Below are the distance to the site's neighbours and change in volume per atom of 19 point defects in crystals that contain niobium. All values were calculated with MACE-MPA-0 using MACE 0.3.16.

| crystal | crystal structure | defect | mean distance to neighbours (Å) | change in volume (%) |
|---|---|---|---|---|
| NbPbO3 | cubic perovskite | 14.3% In | 2.961 | -0.068 |
| Nb3Te | Pm-3n | Se-doped, cell of 32 atoms | 2.950 | -0.811 |
| CaNbPd6 | P4/mmm | Mg-doped, cell of 32 atoms | 2.872 | -1.491 |
| TiNbSi4 | F222 | 25% Zn | 2.870 | 1.959 |
| NbReSi | P-62m | 16.7% Hf | 2.831 | 1.046 |
| Nb4AsP3 | Pmm2 | 6.25% Zr, −2% biaxial strain in the (001) plane | 2.593 | 0.685 |
| Nb2AsP | Imm2 | Si-doped, cell of 36 atoms | 2.586 | -0.140 |
| ZrTi2NbSi8 | Cm | As-doped, cell of 48 atoms | 2.581 | 0.515 |
| TaNb3As2P2 | Pmm2 | 25% S | 2.550 | -0.124 |
| K2TaNbO6 | Amm2 | Cl-doped, cell of 30 atoms | 2.510 | 3.827 |
| Nb3S2O2 | Pm | 25% P | 2.462 | 1.428 |
| NbMoCN | P3m1 | Sb-doped, cell of 36 atoms | 2.419 | 1.374 |
| Ba3ZrNb2O9 | P-3m1 | 25% Bi | 2.377 | 5.744 |
| NbP | NiAs type | 25% O | 2.333 | -7.473 |
| TiTa2NbC4 | Cmmm | 6.25% B | 2.252 | 0.611 |
| Ta3Nb2VC3 | P3m1 | Ti-doped, cell of 36 atoms | 2.148 | -0.202 |
| BaNb4O6 | P4/mmm | Ta-doped, cell of 33 atoms | 2.068 | -0.129 |
| NbVO5 | Cc | 10% N | 1.929 | 0.454 |
| YNbSi2O8 | I-4m2 | 25% Ga | 1.835 | 3.161 |

Of the crystals in the table, Ba3ZrNb2O9 with 25% Bi has the largest change in volume per atom, at 5.744 %, and NbP with 25% O the smallest, at -7.473 %. Put side by side, the distance to the site's neighbours and change in volume per atom values show no clear pattern.

Averaged over the 4 crystals that contain phosphorus, the change in volume per atom is -1.763 %. The other crystals average 1.161 %. Ba3ZrNb2O9 with 25% Bi and NbP with 25% O have almost the same distance to the site's neighbours (2.377 Å and 2.333 Å), but their change in volume per atom differs clearly, 5.744 % against -7.473 %.